Each of the 9 films with (11-20) faces that contain phosphorus below appears with its band gap and ionisation energy, computed with WC in SIESTA. Structural relaxation preceded the calculations and was done with PBEsol.

```
crystal	crystal structure	film	band gap (eV)	ionisation energy (eV)
AlGa2P2N(11-20)	P3m1	3.6 Å	2.2	5.692
Al4GaAs2P3(11-20)	R3m	3.9 Å	2.0	5.670
AlGa4AsP4(11-20)	R3m	3.9 Å	1.8	5.519
AlGaPN(11-20)	P3m1	7.0 Å	1.1	5.218
Ga5As4P(11-20)	R3m	4.0 Å	1.7	5.207
CdSnP2(11-20)	P3m1	8.3 Å	0.7	5.089
InBSbP(11-20)	P3m1	3.9 Å	0.9	5.059
Al2SbP(11-20)	P3m1	8.2 Å	1.2	5.000
Li3AgPCl(11-20)	R3m	10.6 Å	1.5	4.251
```

The ionisation energy ranges from 4.251 eV for Li3AgPCl(11-20) to 5.692 eV for AlGa2P2N(11-20). On the whole, the band gap follows the ionisation energy, with a higher ionisation energy usually accompanied by a larger band gap.

Compared with Li3AgPCl(11-20), CdSnP2(11-20) has the higher ionisation energy (5.089 eV against 4.251 eV), but its band gap, 0.7 eV, is smaller than the 1.5 eV of Li3AgPCl(11-20). Taking only the 5 crystals that contain gallium, the mean ionisation energy comes to 5.461 eV. The remaining crystals give 4.850 eV.